Crystals that contain boron, calculated formation energy and band gap

For 10 crystals that contain boron, GPAW calculations at the r2SCAN level give the formation energy and band gap shown below. Mean atomic mass comes from the formula, not from the calculations.

```
crystal           formation energy (eV/atom)  band gap (eV)  mean atomic mass (u)
NaBC (P6_3/mmc)                       −0.145           1.37                 15.27
Sc2AlB5N8 (Cm)                        −1.099           2.38                 17.69
AlB3As2N2 (Imm2)                      −0.085           0.32                 29.66
RbBS3 (P2_1/c)                        −0.870           2.69                 38.49
Co2B (I4/mcm)                         −0.196           0.00                 42.89
Ni3B (Pnma)                           −0.232           0.00                 46.72
In5BN6 (R3)                           −0.074           0.42                 55.75
Mo3B2 (P4/mbm)                        −0.397           0.00                 61.89
V2W2BC3 (Cm)                           0.054           0.00                 64.55
Ta3VB4 (Cm)                           −0.843           0.00                 79.63
```

As mean atomic mass rises, band gap mostly falls. Against this tendency, the mean atomic mass of RbBS3 exceeds that of NaBC (38.49 u against 15.27 u), while its band gap is larger: 2.69 eV against 1.37 eV. In5BN6 likewise runs against the trend. Its mean atomic mass of 55.75 u is higher than the 42.89 u of Co2B, while its band gap of 0.42 eV is larger than the 0.00 eV of Co2B.